### Crystals of space group Immm that contain carbon: lattice parameter b and lattice parameter a

We consider here 13 crystals of space group Immm that contain carbon, whose lattice parameter b and lattice parameter a were computed with PET-OMat-S in UPET and are listed in the table that follows.

```json
[
  {"crystal": "Zr2TiC3", "b (Å)": 4.61, "a (Å)": 3.252},
  {"crystal": "Hf2TiC3", "b (Å)": 4.56, "a (Å)": 3.221},
  {"crystal": "HfNb2CN2", "b (Å)": 4.53, "a (Å)": 3.195},
  {"crystal": "Ta3NiC4", "b (Å)": 4.45, "a (Å)": 3.194},
  {"crystal": "Hf2VC3", "b (Å)": 4.52, "a (Å)": 3.179},
  {"crystal": "TaNb2C3", "b (Å)": 4.49, "a (Å)": 3.178},
  {"crystal": "Ta2NbC3", "b (Å)": 4.49, "a (Å)": 3.171},
  {"crystal": "Ta4WC5", "b (Å)": 4.46, "a (Å)": 3.154},
  {"crystal": "HfTa2V2C5", "b (Å)": 4.42, "a (Å)": 3.116},
  {"crystal": "Ta2VC3", "b (Å)": 4.40, "a (Å)": 3.112},
  {"crystal": "Ta2NbV2C5", "b (Å)": 4.38, "a (Å)": 3.106},
  {"crystal": "Ti5CN4", "b (Å)": 4.27, "a (Å)": 3.020},
  {"crystal": "Cr3CN2", "b (Å)": 4.11, "a (Å)": 2.917}
]
```

In most cases, the crystal with the larger lattice parameter a of a given pair is also the one with the larger lattice parameter b. Compare Ta3NiC4 with Ta2NbC3: the lattice parameter a is larger for Ta3NiC4 (3.194 Å, against 3.171 Å), whereas the lattice parameter b is smaller (4.45 Å, against 4.49 Å). Those crystals that contain nitrogen, 3 in number, average 3.044 Å in lattice parameter a, whereas the rest average 3.168 Å. The lattice parameter a is largest for Zr2TiC3, with 3.252 Å, and smallest for Cr3CN2, with 2.917 Å.